Computed density of states near the Fermi level and defect formation energy of point defects in crystals that contain tantalum

Listed are 16 point defects in crystals that contain tantalum with their density of states near the Fermi level and defect formation energy, all calculated with PBE as implemented in GPAW.

| crystal | crystal structure | defect | DOS within 0.4 eV of the Fermi level (states/eV per atom) | defect formation energy (eV) |
|---|---|---|---|---|
| Ta3Si4Ge2 | C2 | Si vacancy (next to 5 Si and 5 Ta), cell of 26 atoms | 0.315 | 2.094 |
| TiTaAl3Ag | Amm2 | Ti-on-Ta antisite, cell of 36 atoms | 0.530 | -0.576 |
| TaP2 | I4/mmm | B interstitial, cell of 28 atoms | 0.379 | 2.834 |
| Ta2AsP | Imm2 | P vacancy, cell of 35 atoms | 0.299 | 4.417 |
| Ta2NbSi6 | C222 | Nb-on-Ta antisite, cell of 36 atoms | 0.317 | -0.264 |
| TaNbVN3 | P3m1 | Ta-on-V antisite, cell of 24 atoms | 0.135 | -0.285 |
| TaSiC2 | P3m1 | Si vacancy, cell of 35 atoms | 0.332 | 3.117 |
| Ta2NbC3 | Immm | Nb vacancy, cell of 29 atoms | 0.277 | 3.875 |
| TaW | CsCl type | W vacancy, cell of 31 atoms | 0.788 | 3.084 |
| TaAl3 | I4/mmm | Ta-on-Al antisite (site 2 of 2), cell of 36 atoms | 0.284 | 1.106 |
| TaAl | P4/mmm | Ta interstitial, cell of 33 atoms | 0.525 | 4.521 |
| TaGe2 | P6_222 | Ge-on-Ta antisite, cell of 27 atoms | 0.339 | 3.426 |
| TaNb3C4 | Pm-3m | Nb vacancy, cell of 31 atoms | 0.344 | 4.632 |
| TaNb4N5 | P-6m2 | N vacancy (site 2 of 3), cell of 39 atoms | 0.236 | 4.407 |
| Ta2NbN3 | P-6m2 | N vacancy (next to 3 Nb and 3 Ta), cell of 23 atoms | 0.257 | 4.494 |
| TaNbCN | R3m | Ta-on-Nb antisite, cell of 28 atoms | 0.309 | 0.124 |

Sorting by density of states near the Fermi level does not bring the defect formation energies into any clear order. A close density of states near the Fermi level, 0.315 states/eV per atom against 0.317 states/eV per atom, does not give the Si vacancy in Ta3Si4Ge2 and the Nb-on-Ta antisite in Ta2NbSi6 a close defect formation energy, which is 2.094 eV against -0.264 eV.